Computed volume per atom and formation energy for crystals of three elements

The following 13 crystals of three elements are shown with volume per atom and formation energy. The calculations used PBE and were run in GPAW.

| crystal | structure | volume per atom (Å³) | formation energy (eV/atom) |
|---|---|---|---|
| AlInO3 | R-3c | 10.31 | -2.155 |
| FeNiGe | P6_3/mmc | 12.27 | -0.152 |
| Zr2TaC3 | P-3m1 | 12.33 | -0.883 |
| VFe2Sn | I4/mmm | 13.65 | -0.044 |
| TiMn4Al8 | I4/mmm | 14.01 | -0.287 |
| CoCuP4 | P-1 | 14.75 | -0.232 |
| Ru4GeSn3 | R3 | 16.82 | -0.060 |
| MnAuAs | P4/nmm | 17.96 | 0.090 |
| HfGaHg | P-6m2 | 19.50 | -0.119 |
| In7Au4Bi | Amm2 | 25.42 | -0.224 |
| TaNbS5 | I4mm | 34.50 | -0.540 |
| SrICl | half-Heusler | 36.87 | -2.100 |
| Ba4AlSn3 | Pmm2 | 39.92 | -0.574 |

No clear link between volume per atom and formation energy appears in these data. At 39.92 Å³, the volume per atom of Ba4AlSn3 is the largest here. The volume per atom of AlInO3, 10.31 Å³, is the smallest.